**A computational survey of Poisson's ratio, density, shear modulus and elastic constant C11 in crystals of two elements**

We report the Poisson's ratio, density, shear modulus and elastic constant C11 of 9 crystals of two elements, calculated at the LDA level with VASP 6.6.1.

```
crystal     structure  Poisson's ratio  density (g/cm³)  shear modulus (GPa)  C11 (GPa)
WC            WC type           0.2120           15.935                301.5      754.3
ScAs        rock salt           0.2479            5.155                 60.1      228.3
Zn2C     antifluorite           0.2657            7.222                 90.7      333.1
Ni3Si      Cu3Au type           0.2937            8.376                123.2      375.8
CeTe        rock salt           0.3075            7.493                 27.9      187.4
Al3W2          I4/mmm           0.3239            9.965                 69.2      203.1
ZnPt3      Cu3Au type           0.3541           18.841                 85.2      335.2
MgS          wurtzite           0.3665            2.134                 18.1       89.5
Li3Au           Fm-3m           0.3716            6.370                 12.0       45.5
```

On the whole, the data show a positive tendency, with a higher density mostly found alongside a higher elastic constant C11. Comparing ScAs with CeTe illustrates a departure from the trend. With an elastic constant C11 of 228.3 GPa against 187.4 GPa, ScAs might be expected to follow the pattern, yet its density of 5.155 g/cm³ is lower than the 7.493 g/cm³ found for CeTe. Across the table, the density spans from 2.134 g/cm³ in MgS up to 18.841 g/cm³ in ZnPt3. Despite an almost identical elastic constant C11, at 333.1 GPa for Zn2C and 335.2 GPa for ZnPt3, the two crystals differ markedly in density: 7.222 g/cm³ against 18.841 g/cm³.